The density and lattice parameter a of crystals of space group P4/mbm

The entries of the following table give the density and lattice parameter a of 7 crystals of space group P4/mbm, as computed with PBE in CP2K. Unlike the other columns, the mean atomic mass does not come from the calculations. It is fixed by the formula of each crystal.

| crystal | density (g/cm³) | a (Å) | mean atomic mass (u) |
|---|---|---|---|
| NaNbO3 | 4.448 | 5.54 | 33 |
| Lu2InPd2 | 10.495 | 7.68 | 136 |
| Sr2ZrHfO6 | 6.365 | 5.81 | 54 |
| Lu2InNi2 | 10.120 | 7.39 | 116 |
| Sr2TiIrO6 | 6.841 | 5.59 | 51 |
| Hf2Ni2Sn | 11.508 | 7.11 | 119 |
| Nb3B2 | 7.837 | 6.21 | 60 |

In these crystals, a higher mean atomic mass generally goes along with a larger lattice parameter a. A counterexample is provided by Hf2Ni2Sn, whose mean atomic mass of 119 u is higher than the 116 u of Lu2InNi2, while its lattice parameter a of 7.11 Å is smaller than that of Lu2InNi2, which is 7.39 Å.

The two ends of the range in lattice parameter a are marked by Lu2InPd2, with 7.68 Å, and by NaNbO3, with 5.54 Å. For the 3 crystals that contain oxygen, the lattice parameter a averages 5.65 Å. The remaining entries average 7.10 Å.